## Table of maximum atomic spin moment and distance to the site's neighbours for mercury-doped crystals

This table contains calculated maximum atomic spin moment and distance to the site's neighbours for 14 mercury-doped crystals. Method: PBE. Code: VASP 6.6.1.

```
crystal     crystal structure                                                               defect  max. spin moment of an atom (μB)  mean distance to neighbours (Å)
InFe2Co4Sb               R-3m                                           Hg-doped, cell of 32 atoms                              2.94                             2.78
CrAgO2                   R-3m                                           Hg-doped, cell of 28 atoms                              2.80                             2.39
Li2VAlO4                 P2/m                                           Hg-doped, cell of 32 atoms                              1.61                             2.31
LiVNiO4                  Cmcm                                           Hg-doped, cell of 28 atoms                              1.47                             2.29
LiF                    I4/mmm  Hg-doped, +0.5% biaxial strain in the (001) plane, cell of 32 atoms                              0.42                             2.53
Na3BN2                 P2_1/c                                           Hg-doped, cell of 24 atoms                              0.32                             2.00
Al2O3                    C2/m                                           Hg-doped, cell of 30 atoms                              0.20                             2.26
Al3GaO6                    R3                                           Hg-doped, cell of 40 atoms                              0.16                             2.25
AlGa2InO6                  R3                                           Hg-doped, cell of 40 atoms                              0.13                             2.29
LuAl3O6                    R3                                           Hg-doped, cell of 40 atoms                              0.12                             2.33
Y2O3                     R-3c                                           Hg-doped, cell of 30 atoms                              0.12                             2.41
ScGaO3                    R3c                                           Hg-doped, cell of 40 atoms                              0.11                             2.34
AlInCu2O4                R-3m                                           Hg-doped, cell of 32 atoms                              0.09                             2.29
GaInCu2O4               P-3m1                                           Hg-doped, cell of 32 atoms                              0.09                             2.34
```

The data show no systematic dependence of maximum atomic spin moment on distance to the site's neighbours.